The table lists 16 crystals that contain boron with their density and mean nearest-neighbour distance. We calculate all values with PBE in CP2K 2026.2.

\begin{tabular}{lrr}
\hline
crystal & density (g/cm³) & mean nearest-neighbour distance (Å) \\
\hline
AlBSb2 (P-4m2) & 4.85 & 2.4452 \\
Al2BAs3 (I-4m2) & 3.97 & 2.3230 \\
AgSiB (P6\_3/mmc) & 5.61 & 2.2909 \\
AlGaB2As4 (Pmm2) & 4.52 & 2.2901 \\
Al2InBP4 (P3m1) & 3.16 & 2.2689 \\
GaBAs2 (P-4m2) & 5.13 & 2.2416 \\
Ag3BS3 (R-3c) & 4.84 & 2.1722 \\
B3Sb2P (I-4m2) & 5.27 & 2.1567 \\
Sc3B5As8 (Pm) & 4.60 & 2.1349 \\
AlInB10As12 (Cm) & 5.00 & 2.1218 \\
Ga2BP3 (Cc) & 3.87 & 2.1216 \\
FeW2B2 (Immm) & 14.33 & 2.1002 \\
Co3AlB (Pm-3m) & 6.72 & 2.0339 \\
ZrNbB4 (Immm) & 6.46 & 2.0334 \\
B6Sb2P3N (P3m1) & 4.38 & 1.9381 \\
GaBSO2 (Ima2) & 3.42 & 1.6914 \\
\hline
\end{tabular}

Compare the density with the mean nearest-neighbour distance. No clear trend links them in this set. The mean nearest-neighbour distance ranges from 1.6914 Å for GaBSO2 to 2.4452 Å for AlBSb2.

Keep in mind that calculations of this kind cannot tell us whether every crystal here can be made. Some are only known on paper.